## Crystals of space group Im-3m compared by maximum atomic spin moment and density of states near the Fermi level

The table lists the maximum atomic spin moment and density of states near the Fermi level of 6 crystals of space group Im-3m, calculated with LDA in GPAW. All structures used here had previously been relaxed with PBEsol. The mean atomic mass given in the table is obtained from the formula, not from the calculations.

| crystal | max. spin moment of an atom (μB) | DOS within 0.2 eV of the Fermi level (states/eV per atom) | mean atomic mass (u) |
|---|---|---|---|
| Ti3Ru5 | 0.697 | 1.07 | 81.1 |
| Fe7Ru | 2.181 | 1.15 | 61.5 |
| Fe7Co | 2.239 | 0.93 | 56.2 |
| Fe7Mo | 2.251 | 0.77 | 60.9 |
| Ti3Fe5 | 2.272 | 0.66 | 52.9 |
| Fe7W | 2.285 | 0.70 | 71.8 |

There is a tendency for the maximum atomic spin moment to be smaller in crystals whose density of states near the Fermi level is higher. This does not hold for Fe7Ru and Ti3Ru5: Fe7Ru has the higher density of states near the Fermi level of the two, 1.15 states/eV per atom compared with 1.07 states/eV per atom, while its maximum atomic spin moment of 2.181 μB is larger than the 0.697 μB of Ti3Ru5. Fe7W has the largest maximum atomic spin moment (2.285 μB) and Ti3Ru5 the smallest (0.697 μB).